I ran PBE calculations in VASP 6.6.1 for 10 crystals that contain nickel. The table gives their volume per atom, maximum atomic spin moment and density. The mean atomic mass was not calculated. It is read off from the formula of each crystal.

```
crystal     structure  volume per atom (Å³)  mean atomic mass (u)  max. spin moment of an atom (μB)  density (g/cm³)
HfNiF6          Fm-3m                 16.20                    44                             1.741            4.498
MgFe4NiO8         R3m                 10.71                    31                             3.853            4.812
LiAl2FeNi2         Pm                 12.04                    39                             2.179            5.381
Mn6FeNi7       P4/mmm                 12.32                    57                             3.544            7.664
Mn4FeNi5       P4/mmm                 12.27                    57                             3.541            7.700
Fe2Co3Ni           Cm                 11.28                    58                             2.633            8.519
MnFeCoNi9        P4mm                 11.14                    58                             3.343            8.672
Co2Ni2CuPd       P3m1                 11.97                    68                             1.821            9.367
GaNi2Ru       Heusler                 12.56                    72                             0.713            9.524
Fe2NiIr        P4/mmm                 12.61                    91                             3.055           11.941
```

Crystals with a higher density mostly have a higher mean atomic mass as well. It is a tendency, not a strict rule. MgFe4NiO8 and HfNiF6 go against this. MgFe4NiO8 has the higher density, 4.812 g/cm³ against 4.498 g/cm³. Yet its mean atomic mass is lower, 31 u against 44 u. You might expect HfNiF6 to be denser, given its heavier atoms. It is not. Its volume per atom is 16.20 Å³, while that of MgFe4NiO8 is 10.71 Å³. Density is mass over that volume, and the larger volume wins out. The density of Fe2NiIr is the highest here, 11.941 g/cm³. The density of HfNiF6 is the lowest, 4.498 g/cm³.